## Calculated electron affinity, surface energy and minimum direct gap for films that contain mercury

Here we list electron affinity, surface energy and minimum direct gap for 7 films that contain mercury. The calculations used PBE and were run in Quantum ESPRESSO 7.5.

```json
[
  {"crystal": "Na2HgO2(110)", "crystal structure": "I4/mmm", "film": "7.4 Å", "electron affinity (eV)": 2.8, "surface energy (J/m²)": 0.22, "minimum direct gap (eV)": 1.988},
  {"crystal": "ZnHgSeS(11-20)", "crystal structure": "R3m", "film": "4.1 Å", "electron affinity (eV)": 4.1, "surface energy (J/m²)": 0.16, "minimum direct gap (eV)": 1.678},
  {"crystal": "ZnHg2Se2S(010)", "crystal structure": "Cm", "film": "4.2 Å", "electron affinity (eV)": 4.1, "surface energy (J/m²)": 0.13, "minimum direct gap (eV)": 1.454},
  {"crystal": "Zn2BeHg2Te5(11-20)", "crystal structure": "R3m", "film": "6.6 Å", "electron affinity (eV)": 3.9, "surface energy (J/m²)": 0.15, "minimum direct gap (eV)": 1.239},
  {"crystal": "Cd3HgSe2S2(010)", "crystal structure": "Cm", "film": "8.6 Å", "electron affinity (eV)": 4.5, "surface energy (J/m²)": 0.22, "minimum direct gap (eV)": 1.324},
  {"crystal": "ZnHgO2(110)", "crystal structure": "Cmmm", "film": "6.1 Å", "electron affinity (eV)": 5.3, "surface energy (J/m²)": 0.23, "minimum direct gap (eV)": 0.175},
  {"crystal": "HgS(10-10)", "crystal structure": "wurtzite", "film": "11.0 Å", "electron affinity (eV)": 5.1, "surface energy (J/m²)": 0.14, "minimum direct gap (eV)": 0.444}
]
```

Crystals with a larger minimum direct gap mostly have a smaller electron affinity. There are exceptions. ZnHgSeS(11-20) is an exception. Its minimum direct gap is larger than that of Zn2BeHg2Te5(11-20) (1.678 eV against 1.239 eV). Yet its electron affinity is larger: 4.1 eV against 3.9 eV.